# Lattice thermal conductivity at 300 K, formation energy and static permittivity for a set of crystals of three elements

We report the lattice thermal conductivity at 300 K, formation energy and static permittivity of 6 crystals of three elements. The values were obtained from PBEsol calculations in Quantum ESPRESSO.

```
crystal,lattice thermal conductivity at 300 K (W/(m K)),formation energy (eV/atom),static relative permittivity
ZnSiN2 (R-3m),12.4,-0.5177,42.30
MgZn2O3 (P-3m1),7.4,-1.8383,19.36
Li2SnN2 (P-3m1),11.1,-0.3789,16.95
ScInN2 (P-4m2),54.9,-0.8762,12.35
MgBe2N2 (P-3m1),40.9,-1.1641,11.93
ScAlN2 (R3m),73.9,-1.4984,11.20
```

The highest static permittivity in the table belongs to ZnSiN2, at 42.30, and the lowest static permittivity to ScAlN2, at 11.20. Crystals with a higher lattice thermal conductivity at 300 K tend to have a lower static permittivity. The tendency does not hold for ZnSiN2 and MgZn2O3. Although ZnSiN2 has a higher lattice thermal conductivity at 300 K, 12.4 W/(m K) compared with 7.4 W/(m K), its static permittivity of 42.30 is higher than the 19.36 of MgZn2O3.